### Overview of band gaps in crystals with the rock-salt structure

Elk calculations at the PBE+SOC level provide the band gaps listed here for 12 crystals with the rock-salt structure. Relaxation of the structures had been done with r2SCAN in advance. The mean atomic mass is not a calculated result but follows from the formula.

```
crystal  band gap (eV)  mean atomic mass (u)
MgO               4.85                    20
LiCl              6.41                    21
KF                6.24                    29
CaS               2.34                    36
KCl               5.16                    37
SrO               3.30                    52
KBr               4.27                    60
RbBr              4.13                    83
KI                3.63                    83
BaS               2.18                    85
RbI               3.54                   106
PbS               0.22                   120
```

With 6.41 eV, LiCl has the largest band gap listed, while PbS has the smallest at 0.22 eV. The table shows a tendency for a larger band gap to go along with a lower mean atomic mass.

Not every pair follows this. For RbBr, the band gap is larger than for CaS (4.13 eV against 2.34 eV), but the mean atomic mass is higher (83 u against 36 u). Down the group, with all else equal, the band gap falls step by step: KF 6.24 eV, KCl 5.16 eV, KBr 4.27 eV, KI 3.63 eV.